## Mean nearest-neighbour distance, formation energy and net spin moment per atom calculated for crystals that contain barium

The table contains 9 crystals that contain barium together with their mean nearest-neighbour distance, formation energy and net spin moment per atom, which were calculated with r2SCAN in VASP 6.6.1. The mean atomic mass in the table was not a result of the calculations but followed directly from the formula of each crystal.

```
crystal,structure,mean nearest-neighbour distance (Å),formation energy (eV/atom),net moment per atom (μB),mean atomic mass (u)
BaSrZrVO6,F-43m,2.14,-3.311,0.10,46
BaNiF4,Cmc2_1,2.09,-3.254,0.33,45
Ba3Ta2NiO9,P-3m1,2.16,-3.088,0.13,65
Ba2SrV3O9,P-3m1,2.11,-3.023,0.20,44
BaMo2O6,P-31m,2.05,-2.445,0.22,47
Ba2MnCoO6,P-3m1,2.08,-2.333,0.40,48
BaSrRu2O6,Imm2,2.12,-2.061,0.40,52
BaRuO3,cubic perovskite,2.18,-2.060,0.45,57
BaMn3O4,Cmmm,2.07,-2.036,1.47,46
```

The largest net spin moment per atom in the table was found for BaMn3O4, at 1.47 μB, while the smallest net spin moment per atom was that of BaSrZrVO6, at 0.10 μB. Crystals with a larger net spin moment per atom tended to have a higher formation energy as well. The trend was broken by BaNiF4 and Ba2SrV3O9: although the net spin moment per atom of BaNiF4 (0.33 μB) was larger than that of Ba2SrV3O9 (0.20 μB), its formation energy (−3.254 eV/atom) was lower than that of Ba2SrV3O9 (−3.023 eV/atom).